Using the unnamed code with HSEsol, band gaps were calculated for 8 crystals of space group Cm. The table gives the results. The crystal structures were relaxed beforehand with PBE+D3(BJ). Mean atomic masses come from the formulas, not from the calculations.

```
crystal,band gap (eV),mean atomic mass (u)
Re4Te3Se2S3,0.0,115.1
Ga3Tl3TeSe5,0.4,112.1
Re2Mo2Te3Se2S3,0.0,100.1
Ga3In3TeSe5,1.1,89.7
Mo4Te3Se2S3,1.0,85.1
Ta2PtP3F3,0.8,78.5
W4S3O5,1.6,76.0
WMoO4,1.4,57.3
```

Mean band gap: 0.5 eV for the 5 crystals that contain selenium, 1.3 eV for all others. A larger band gap tends to come with a lower mean atomic mass in this set. Compare Ga3In3TeSe5 with Ta2PtP3F3. The band gap of Ga3In3TeSe5 is 1.1 eV, that of Ta2PtP3F3 0.8 eV, and yet the mean atomic mass of Ga3In3TeSe5 (89.7 u) is higher than that of Ta2PtP3F3 (78.5 u).